The table below lists the mean nearest-neighbour distance, maximum zone-centre phonon frequency without LO shift and shear modulus of 19 crystals of space group Pm, all calculated with PET-OMat-S in UPET.

| crystal | mean nearest-neighbour distance (Å) | max. phonon at Γ, no LO shift (cm⁻¹) | shear modulus (GPa) |
|---|---|---|---|
| Zr3TiAl3Sn | 2.9245 | 310 | 50 |
| Cu3Ag7Pd2Sn4 | 2.8031 | 170 | 21 |
| Hg2Pb2Se3S | 2.7375 | 199 | 12 |
| In4Sb2AsP | 2.6847 | 280 | 23 |
| In3BSb4 | 2.5893 | 495 | 22 |
| CdHg5S6 | 2.5880 | 268 | 17 |
| Zr2HfWSi4 | 2.5693 | 406 | 98 |
| Mn3PdIrMo3 | 2.5361 | 268 | 88 |
| PdPt3Ge4 | 2.5125 | 237 | 46 |
| EuGa2Se2S2 | 2.4657 | 355 | 19 |
| Ti3CoSi3Ge | 2.4631 | 447 | 61 |
| Fe3Co4Pd | 2.4381 | 297 | 62 |
| CoPd3Si2Ge2 | 2.4132 | 368 | 53 |
| ZrNi2PdSi4 | 2.3825 | 439 | 51 |
| Ni3Pt3SiGe2 | 2.3815 | 407 | 40 |
| Ni5Pd2PtSi8 | 2.3380 | 427 | 59 |
| CoNi7Si3Ge | 2.3248 | 386 | 66 |
| Al2Ga2PN3 | 1.9799 | 718 | 82 |
| TiSiC2 | 1.9374 | 785 | 66 |

There is a general tendency for the mean nearest-neighbour distance to be smaller in crystals whose maximum zone-centre phonon frequency without LO shift is higher. This is not without exceptions. In3BSb4, whose maximum zone-centre phonon frequency without LO shift of 495 cm⁻¹ is higher than that of Fe3Co4Pd (297 cm⁻¹), has a mean nearest-neighbour distance of 2.5893 Å, which is larger than the 2.4381 Å of Fe3Co4Pd. For the 3 crystals that contain titanium, the mean maximum zone-centre phonon frequency without LO shift comes to 514 cm⁻¹, and for the others to 358 cm⁻¹. The maximum zone-centre phonon frequency without LO shift is highest for TiSiC2, at 785 cm⁻¹, and lowest for Cu3Ag7Pd2Sn4, at 170 cm⁻¹. Calculations of this kind do not show whether all of these crystals can actually be made, and some of them exist only on paper.